The formation energy, density and lattice parameter a shown here for 10 crystals of space group P3m1 that contain tellurium were not measured but calculated, with LDA as implemented in CP2K 2026.2. The column for the mean atomic mass was determined by the formula of each compound, not by the calculations.

```
crystal      formation energy (eV/atom)  density (g/cm³)   a (Å)  mean atomic mass (u)
GeBiSb3Te7                       -0.128            6.947  4.2749                128.34
GaGeSb3Te7                       -0.119            6.674  4.1927                116.74
MgGe2SnTe5                       -0.210            6.272  4.1913                102.92
Sc2GeSb2Te7                      -0.589            6.224  4.1450                108.27
SbTeI                            -0.423            6.043  4.2336                125.42
AsTeI                            -0.330            5.986  4.0118                109.81
ZnCd3Te4                         -0.364            5.927  4.4710                114.13
Zn6Te5Se                         -0.453            5.812  4.2134                 92.44
PTeI                             -0.167            5.565  3.9030                 95.16
Ga7InTe3Se5                      -0.442            5.422  3.8791                 86.28
```

Among these crystals, Ga7InTe3Se5 had the smallest lattice parameter a (3.8791 Å) and ZnCd3Te4 the largest (4.4710 Å). Crystals with a higher mean atomic mass generally also had a larger lattice parameter a.

This did not hold for AsTeI and Zn6Te5Se. The mean atomic mass of AsTeI, 109.81 u, exceeded that of Zn6Te5Se, 92.44 u, but the lattice parameter a of AsTeI was smaller, at 4.0118 Å against 4.2134 Å. SbTeI and ZnCd3Te4 also departed from the tendency: the mean atomic mass of SbTeI was higher (125.42 u compared with 114.13 u), but its lattice parameter a (4.2336 Å) was smaller than the lattice parameter a of ZnCd3Te4 (4.4710 Å). In the series PTeI 3.9030 Å, AsTeI 4.0118 Å, SbTeI 4.2336 Å, where a single element was replaced by the next one down its group, the lattice parameter a rose at each step.